# Crystals of space group Pm-3n: elastic constant C11, lattice parameter a and Young's modulus

This file covers 14 crystals of space group Pm-3n. Their elastic constant C11, lattice parameter a and Young's modulus are results of calculations with PET-OMAD-S in UPET 0.3.1, not measured values. The column of mean atomic mass is computed from composition, not from the calculations.

```
crystal	mean atomic mass (u)	C11 (GPa)	a (Å)	Young's modulus (GPa)
Ta3Pt	184.5	421	5.1299	258
Ta3Sb	166.2	351	5.2394	234
Ta3Sn	165.4	320	5.2531	165
GaRe3	157.1	504	4.8623	216
Ta3Al	142.5	308	5.1482	174
Nb3Sb	100.1	301	5.2392	213
Ti3Hg	86.0	238	5.1175	183
AlMo3	78.7	455	4.9188	335
Nb3Al	76.4	218	5.1460	121
Cr3Sn	68.7	372	4.7294	259
V3Sb	68.6	317	4.8710	219
V3Sn	67.9	241	4.8977	116
V3Ge	56.4	282	4.7025	186
Cr3Si	46.0	480	4.4654	387
```

The elastic constant C11 ranges from 218 GPa for Nb3Al to 504 GPa for GaRe3. In general, a higher Young's modulus is accompanied by a higher elastic constant C11, with some exceptions. Cr3Sn and GaRe3 run against the tendency: with a Young's modulus of 259 GPa against 216 GPa, Cr3Sn has the higher Young's modulus, whereas its elastic constant C11, 372 GPa against 504 GPa, is lower. A similar Young's modulus does not imply a similar elastic constant C11: GaRe3 (216 GPa, 504 GPa) and Nb3Sb (213 GPa, 301 GPa) are an example. The 3 crystals that contain vanadium have a mean elastic constant C11 of 280 GPa, compared with 361 GPa for the others. Along the series V3Sb 317 GPa, Nb3Sb 301 GPa, Ta3Sb 351 GPa, in which one element is replaced by the next one down its group, the elastic constant C11 does not change monotonically.